For 8 crystals that contain bismuth I computed the volume per atom and density with PET-MAD-S 1.6+D3(BJ) in UPET 0.3.1, and the results are collected in the table below. The mean atomic mass column comes straight from the chemical formula rather than from the calculations.

<table>
<tr><th>crystal</th><th>structure</th><th>volume per atom (Å³)</th><th>mean atomic mass (u)</th><th>density (g/cm³)</th></tr>
<tr><td>Ca2Mg4Bi3P</td><td>Cm</td><td>27.28</td><td>83.5</td><td>5.08</td></tr>
<tr><td>BiI</td><td>C2/m</td><td>40.67</td><td>167.9</td><td>6.86</td></tr>
<tr><td>SrMg2Bi2</td><td>P-3m1</td><td>31.68</td><td>110.8</td><td>5.81</td></tr>
<tr><td>BiSbBr6</td><td>C2</td><td>34.24</td><td>101.3</td><td>4.91</td></tr>
<tr><td>Bi2Sb4Te9</td><td>P-3m1</td><td>33.58</td><td>136.9</td><td>6.77</td></tr>
<tr><td>CsK2Bi</td><td>Heusler</td><td>40.12</td><td>105.0</td><td>4.35</td></tr>
<tr><td>BiSbTe3</td><td>P2_1/m</td><td>34.06</td><td>142.7</td><td>6.96</td></tr>
<tr><td>Bi2Sb2Te5S</td><td>C2/m</td><td>32.54</td><td>133.2</td><td>6.79</td></tr>
</table>

On the whole, a higher density goes along with a higher mean atomic mass in this set. One pair that goes against the trend is Ca2Mg4Bi3P and CsK2Bi. The density is 5.08 g/cm³ for Ca2Mg4Bi3P and 4.35 g/cm³ for CsK2Bi, while the mean atomic mass is 83.5 u and 105.0 u, so the mean atomic mass of Ca2Mg4Bi3P is lower despite its higher density.

Even with heavier atoms, CsK2Bi is less dense than Ca2Mg4Bi3P, because the atoms in CsK2Bi take up more room (40.12 Å³ per atom against 27.28 Å³). Density is mean atomic mass divided by volume per atom, so the volume difference is what decides it. The density spans from 4.35 g/cm³ for CsK2Bi up to 6.96 g/cm³ for BiSbTe3. The 3 crystals that contain tellurium have a mean density of 6.84 g/cm³, against 5.40 g/cm³ for the rest. Despite a very similar density, 6.86 g/cm³ and 6.79 g/cm³, the mean atomic mass of BiI (167.9 u) is clearly different from that of Bi2Sb2Te5S (133.2 u).